**Crystals that contain indium: volume per atom and density**

We calculated the volume per atom and density of 11 crystals that contain indium with PET-MAD-S 1.6+D3(BJ), using UPET, and collect the values below. No calculation was needed for the mean atomic mass, which follows from the formula.

| crystal | mean atomic mass (u) | volume per atom (Å³) | density (g/cm³) |
|---|---|---|---|
| AlGa2InS6 (Cm) | 47.36 | 20.52 | 3.83 |
| Cs2InAgCl6 (Fm-3m) | 70.12 | 28.55 | 4.08 |
| AlGaIn2S6 (P-6m2) | 51.87 | 20.63 | 4.17 |
| Al2GaIn2As5 (Pm) | 72.79 | 24.61 | 4.91 |
| AlGaInAs3 (Pmm2) | 72.72 | 24.23 | 4.98 |
| In4AsP3 (I2_12_12_1) | 78.39 | 25.99 | 5.01 |
| InAlSb2 (I-42d) | 96.33 | 31.57 | 5.07 |
| GaIn3Te2S2 (P3m1) | 91.69 | 29.39 | 5.18 |
| In2TeS (R3m) | 97.32 | 30.58 | 5.29 |
| AlGaIn2Sb4 (I-42m) | 101.67 | 31.49 | 5.36 |
| InAs (wurtzite) | 94.87 | 27.99 | 5.63 |

The volume per atom is largest for InAlSb2 at 31.57 Å³ and smallest for AlGa2InS6 at 20.52 Å³. The mean atomic mass and the volume per atom tend to move together. Where the mean atomic mass is higher, the volume per atom is mostly larger too.

Al2GaIn2As5 and Cs2InAgCl6 go against this tendency. Al2GaIn2As5 has the higher mean atomic mass (72.79 u against 70.12 u), yet its volume per atom, 24.61 Å³, is smaller than that of Cs2InAgCl6, 28.55 Å³. The mean volume per atom is 25.14 Å³ for the 6 crystals that contain gallium and 28.94 Å³ for the remaining ones.

Calculations of this kind do not show whether all of these crystals can be made. Some exist only on paper.